The table lists maximum atomic spin moment and outward shift of the neighbours for 9 point defects in crystals that contain gallium, calculated with PBEsol in the unnamed plane-wave code.

```
crystal,crystal structure,defect,max. spin moment of an atom (μB),mean outward shift of neighbours (Å)
Ga2FeTe4,P-42m,"Te vacancy, cell of 27 atoms",3.1,-0.34
GaFe6Bi,P-6m2,"Fe vacancy (site 1 of 2), cell of 23 atoms",2.3,0.00
Al4GaIn7N12,P3m1,"Al vacancy (site 1 of 2), cell of 23 atoms",0.5,0.34
Sc2GaInO6,R3,"Sc vacancy (site 2 of 2), cell of 39 atoms",0.4,0.20
Ga2Se3,I4_1md,"Se-on-Ga antisite, cell of 40 atoms",0.3,0.17
GaInCu2O4,C2/m,"In vacancy, cell of 31 atoms",0.2,0.16
GaAlN2,P3m1,"Ga-on-N antisite (next to 3 Al and 1 Ga), cell of 36 atoms",0.2,0.33
Cs2LiGaF6,P-3m1,"F vacancy, cell of 29 atoms",0.1,0.05
Al2GaN3,Cmc2_1,"N vacancy (site 2 of 3), cell of 47 atoms",0.1,-0.05
```

No crystal here exceeds the outward shift of the neighbours of the Al vacancy in Al4GaIn7N12, which is 0.34 Å, and none falls below that of the Te vacancy in Ga2FeTe4, which is −0.34 Å. The maximum atomic spin moments do not follow the outward shifts of the neighbours in any recognisable pattern. For the 3 crystals that contain indium, the mean outward shift of the neighbours is 0.23 Å. For all other crystals it is 0.03 Å.